### Calculated formation energy, effective electron mass and band gap of crystals of space group R-3m that contain fluorine

Each row gives the calculated formation energy, effective electron mass and band gap of one of 14 crystals of space group R-3m that contain fluorine (PBEsol, VASP).

```json
[
  {"crystal": "ScCuF4", "formation energy (eV/atom)": -2.78, "electron mass (mₑ)": 0.60, "band gap (eV)": 0.674},
  {"crystal": "Cs2Cd2Br3F3", "formation energy (eV/atom)": -1.82, "electron mass (mₑ)": 0.22, "band gap (eV)": 0.694},
  {"crystal": "Na3Ag2F5", "formation energy (eV/atom)": -1.97, "electron mass (mₑ)": 0.64, "band gap (eV)": 1.468},
  {"crystal": "PtGeF6", "formation energy (eV/atom)": -1.51, "electron mass (mₑ)": 1.08, "band gap (eV)": 1.653},
  {"crystal": "LiAgSb2F12", "formation energy (eV/atom)": -2.28, "electron mass (mₑ)": 0.71, "band gap (eV)": 1.766},
  {"crystal": "BaHgCl2F2", "formation energy (eV/atom)": -1.89, "electron mass (mₑ)": 0.84, "band gap (eV)": 2.257},
  {"crystal": "NaIF2", "formation energy (eV/atom)": -1.74, "electron mass (mₑ)": 0.70, "band gap (eV)": 2.429},
  {"crystal": "CsIF2", "formation energy (eV/atom)": -1.96, "electron mass (mₑ)": 0.91, "band gap (eV)": 2.489},
  {"crystal": "BaSrBr2F2", "formation energy (eV/atom)": -2.88, "electron mass (mₑ)": 0.88, "band gap (eV)": 2.998},
  {"crystal": "Li3AgH4F8", "formation energy (eV/atom)": -2.08, "electron mass (mₑ)": 0.70, "band gap (eV)": 3.101},
  {"crystal": "KLiSb2F12", "formation energy (eV/atom)": -2.56, "electron mass (mₑ)": 1.03, "band gap (eV)": 5.013},
  {"crystal": "Rb4LiF5", "formation energy (eV/atom)": -2.62, "electron mass (mₑ)": 0.49, "band gap (eV)": 5.621},
  {"crystal": "K4LiF5", "formation energy (eV/atom)": -2.69, "electron mass (mₑ)": 0.56, "band gap (eV)": 6.124},
  {"crystal": "Na3Li2F5", "formation energy (eV/atom)": -2.78, "electron mass (mₑ)": 0.66, "band gap (eV)": 6.805}
]
```

The effective electron mass ranges from 0.22 mₑ for Cs2Cd2Br3F3 to 1.08 mₑ for PtGeF6. These data show no clear trend of formation energy with effective electron mass.